The table lists the ionisation energy and mean nearest-neighbour distance of 14 films that contain sulfur. All values were calculated with PBEsol in the unnamed code.

| crystal | crystal structure | film | ionisation energy (eV) | mean nearest-neighbour distance (Å) |
|---|---|---|---|---|
| HgSO4(100) | Pmn2_1 | 6.6 Å | 7.515 | 1.605 |
| In2S3(11-20) | R-3c | 6.6 Å | 6.118 | 2.500 |
| Sn2S3(010) | Pnma | 3.8 Å | 5.921 | 2.439 |
| Zn3Hg2SeS4(11-20) | R3m | 5.9 Å | 5.915 | 2.339 |
| SrSO3(010) | P2_1/m | 15.7 Å | 5.858 | 1.740 |
| GaInS2(100) | Pmn2_1 | 3.8 Å | 5.688 | 2.386 |
| Ag3AsS4(100) | Pmn2_1 | 11.6 Å | 5.625 | 2.292 |
| Cd3Hg2SeS4(100) | I-4m2 | 6.3 Å | 5.434 | 2.493 |
| Lu4S5O(100) | C2 | 4.9 Å | 5.373 | 2.439 |
| BeAg2SnS4(100) | I-4 | 11.3 Å | 5.352 | 2.213 |
| Cd4TeS3(11-20) | R-3m | 7.8 Å | 5.023 | 2.571 |
| Ag2GeTeS2(010) | Imm2 | 17.8 Å | 4.918 | 2.365 |
| K4HfCS6(010) | Imm2 | 17.0 Å | 4.561 | 2.366 |
| CuAsS(100) | Pnma | 11.3 Å | 4.358 | 2.236 |

Cd4TeS3(11-20) has the largest mean nearest-neighbour distance in the table, 2.571 Å. HgSO4(100) has the smallest, 1.605 Å. Knowing the ionisation energy of a crystal here says little about its mean nearest-neighbour distance. Sn2S3(010) and SrSO3(010) have nearly the same ionisation energy, 5.921 eV and 5.858 eV. Their mean nearest-neighbour distance differs clearly: 2.439 Å against 1.740 Å.